For 8 films that contain oxygen, ionisation energy, minimum direct gap and electron affinity were computed at the HSE06@PBE level with GPAW, as listed below. The crystal structures had been relaxed with PBEsol before these calculations.

```
crystal       crystal structure    film  ionisation energy (eV)  minimum direct gap (eV)  electron affinity (eV)
ZnSb2O6(001)           P4_2/mnm  18.7 Å                     8.6                     2.45                     6.1
GeSnO4(010)              P2_1/c   7.4 Å                     8.7                     2.58                     6.2
MgZn2O3(010)               Imm2   9.7 Å                     7.7                     3.53                     4.2
NbGaO4(100)               I-4m2   5.7 Å                     7.7                     3.93                     3.8
BaTa2O6(100)               Pbam  12.2 Å                     7.0                     5.27                     2.5
GeO2(100)              P4_12_12   5.0 Å                     9.8                     5.50                     4.4
Y2Si2O7(110)               C2/m  16.1 Å                     7.7                     5.98                     1.7
SiO2(001)                  C2/c   3.4 Å                     9.7                     6.74                     3.1
```

The electron affinity is largest for GeSnO4(010) at 6.2 eV and smallest for Y2Si2O7(110) at 1.7 eV. Crystals with a larger electron affinity mostly have a smaller minimum direct gap. Compare GeO2(100) with NbGaO4(100): electron affinity 4.4 eV and 3.8 eV, minimum direct gap 5.50 eV and 3.93 eV. Here the larger electron affinity comes with the larger minimum direct gap.